### Crystals that contain oxygen: formation energy and maximum atomic spin moment

This table covers 10 crystals that contain oxygen. It gives their formation energy and maximum atomic spin moment, calculated with PBEsol. The program was VASP.

| crystal | formation energy (eV/atom) | max. spin moment of an atom (μB) |
|---|---|---|
| La2HfNiO6 (P4/mmm) | −2.92 | 0.5 |
| ZrHfV2O8 (Pm) | −2.87 | 1.0 |
| La2TiCuO6 (Fm-3m) | −2.81 | 0.6 |
| CaLa2FeO6 (R-3) | −2.79 | 1.7 |
| TiNbO4 (R-3m) | −2.73 | 0.5 |
| Ba2MgReO6 (Fm-3m) | −2.57 | 0.4 |
| La2MnNiO6 (Fm-3m) | −2.55 | 2.9 |
| VCr2O6 (P-42_1m) | −2.17 | 2.3 |
| Ba2Ni2S2OF2 (I4/mmm) | −1.93 | 0.2 |
| GaFeO3 (cubic perovskite) | −0.94 | 2.2 |

The highest formation energy belongs to GaFeO3, at −0.94 eV/atom. The lowest formation energy belongs to La2HfNiO6, at −2.92 eV/atom. There is no clear link between the formation energy and the maximum atomic spin moment in these data. Same formation energy, nearly: −2.81 eV/atom for La2TiCuO6, −2.79 eV/atom for CaLa2FeO6. The maximum atomic spin moment, however, is 0.6 μB and 1.7 μB.